The table below lists the outward shift of the neighbours and maximum shift of a host atom of 19 point defects in crystals that contain nitrogen, which I calculated with SevenNet-0 in SevenNet.

```
crystal	crystal structure	defect	mean outward shift of neighbours (Å)	max. shift of a host atom (Å)
AgCNO	R3m	N vacancy, cell of 31 atoms	-1.0	1.040
ZnGeAsN	P3m1	Ge vacancy, cell of 35 atoms	0.6	0.634
Al2PN	R3m	Al vacancy (4-fold site), −1.5% biaxial strain in the (0001) plane, cell of 27 atoms	0.3	0.409
YSc2Al3N6	C2/m	N vacancy (site 2 of 2), cell of 35 atoms	0.1	0.260
ScAlN2	Pmmm	N vacancy (next to 2 Al and 4 Sc), +1.6% biaxial strain in the (100) plane, cell of 63 atoms	0.1	0.258
ScAl2InN4	P3m1	N vacancy (next to 3 Al and 1 In), cell of 31 atoms	0.1	0.230
Si2GeN4	Pm	N vacancy (site 7 of 8), cell of 27 atoms	-0.1	0.190
Sc4InN5	R-3m	Sc vacancy (site 1 of 2), cell of 29 atoms	0.2	0.171
ZrSi4GeN8	C2/m	Zr vacancy, cell of 55 atoms	-0.1	0.165
Y2ScAlN4	P2/m	Al-on-Y antisite (site 1 of 2), cell of 32 atoms	-0.1	0.158
ZrHfCrN3	P3m1	Cr-on-Zr antisite, cell of 36 atoms	-0.1	0.146
Sc4In3N7	R3m	N vacancy (site 7 of 7), cell of 41 atoms	0.0	0.132
Si5GeN8	Pm	N vacancy (site 6 of 8), cell of 27 atoms	-0.1	0.132
ZrNbCN	P4/mmm	C vacancy, cell of 31 atoms	0.1	0.110
ScGaN2	P-4m2	N vacancy, cell of 31 atoms	0.1	0.107
ScAl5N6	Cm	N vacancy (site 1 of 6), cell of 35 atoms	0.0	0.097
Ge2SiN4	P2_1/m	Ge-on-Si antisite, cell of 28 atoms	0.1	0.090
YSc4In2N7	Cm	Y-on-Sc antisite (site 4 of 4), cell of 28 atoms	0.1	0.084
WMoN2	P6_3/mmc	Mo-on-W antisite, cell of 32 atoms	0.0	0.016
```

Comparing maximum shift of a host atom with outward shift of the neighbours across these crystals gives no recognisable trend. No crystal in the table exceeds the N vacancy in AgCNO in maximum shift of a host atom (1.040 Å), and none falls below the Mo-on-W antisite in WMoN2 (0.016 Å).